# A table of minimum optical phonon frequency, density, Poisson's ratio and Young's modulus for crystals that contain arsenic

The following table gives calculated values for the minimum optical phonon frequency, density, Poisson's ratio and Young's modulus of 9 crystals that contain arsenic. The calculations were carried out in MACE 0.3.16 with MACE-MPA-0.

<table>
<tr><th>crystal</th><th>structure</th><th>min. optical phonon at Γ (cm⁻¹)</th><th>density (g/cm³)</th><th>Poisson's ratio</th><th>Young's modulus (GPa)</th></tr>
<tr><td>GaIn3As3N</td><td>Pmm2</td><td>39.59</td><td>5.621</td><td>0.343</td><td>60.3</td></tr>
<tr><td>In3SbAsP</td><td>Cm</td><td>39.18</td><td>5.210</td><td>0.325</td><td>53.0</td></tr>
<tr><td>AlIn2As2P</td><td>Cm</td><td>65.66</td><td>4.600</td><td>0.318</td><td>72.5</td></tr>
<tr><td>Ga3BAs3N</td><td>Cm</td><td>54.08</td><td>5.136</td><td>0.318</td><td>63.3</td></tr>
<tr><td>Mg6Sb3As</td><td>R-3m</td><td>-48.89</td><td>3.432</td><td>0.312</td><td>45.9</td></tr>
<tr><td>Al3In2Sb4As</td><td>Imm2</td><td>39.29</td><td>4.696</td><td>0.303</td><td>58.1</td></tr>
<tr><td>Al3Ga2AsP4</td><td>R3m</td><td>56.04</td><td>3.276</td><td>0.295</td><td>107.9</td></tr>
<tr><td>AlGa2SbAs2</td><td>I-4m2</td><td>64.32</td><td>4.765</td><td>0.287</td><td>75.0</td></tr>
<tr><td>Ca4BiAs</td><td>I4mm</td><td>65.28</td><td>3.998</td><td>0.200</td><td>57.9</td></tr>
</table>

Of the crystals in the table, GaIn3As3N has the highest Poisson's ratio, 0.343, and Ca4BiAs has the lowest, 0.200. When we compare density and Poisson's ratio, we find that the two tend to rise together: a higher density mostly goes with a higher Poisson's ratio. Not every crystal fits this picture. For AlGa2SbAs2 the density is 4.765 g/cm³, which is higher than the 3.432 g/cm³ of Mg6Sb3As, but for Mg6Sb3As the Poisson's ratio is 0.312, and that of AlGa2SbAs2, 0.287, is lower. If we separate the 4 crystals that contain indium from the rest, we find an average Poisson's ratio of 0.322 for this group and 0.282 for the remaining crystals. It is customary to report imaginary phonon frequencies as negative values, and the table follows that practice. A negative frequency therefore shows that the structure is not stable in this form.